**Calculated elastic constant C33 and minimum optical phonon frequency across crystals that contain zirconium**

Calculations with PBE in VASP 6.6.1 supply the elastic constant C33 and minimum optical phonon frequency of 14 crystals that contain zirconium, which the following table sets side by side.

```
crystal	C33 (GPa)	min. optical phonon at Γ (cm⁻¹)
Li2ZrN2 (P-3m1)	195	191
ZrAl3 (I4/mmm)	203	126
Ca2ZrTiO6 (P4/mmm)	322	-205
Zr2HfCN2 (I4mm)	505	144
Zr8O13 (R-3)	203	-78
Zr5CN4 (I4/mmm)	509	118
Zr2Co2SbP (R3m)	248	123
ZrO2 (P4_2/mnm)	435	116
Zr2Rh2BiSb (R3m)	204	89
ZrHfGe2 (P4/mmm)	268	82
Zr3MoN4 (P-6m2)	472	30
Sr3Zr2SnO9 (P4/mmm)	303	-41
Mg2ZrTiO6 (P4/mmm)	319	-302
Sr2ZrTiO6 (P4/mmm)	314	-274
```

Between Mg2ZrTiO6, at -302 cm⁻¹, and Li2ZrN2, at 191 cm⁻¹, lie the minimum optical phonon frequencies of all the other crystals. The elastic constant C33 and the minimum optical phonon frequency show no clear relation in this table. Split the table in two: 3 crystals contain titanium and average a minimum optical phonon frequency of -260 cm⁻¹, and the remaining ones average 82 cm⁻¹. In this table, a negative phonon frequency stands for an imaginary one. An imaginary frequency tells us that the structure is not stable in this form.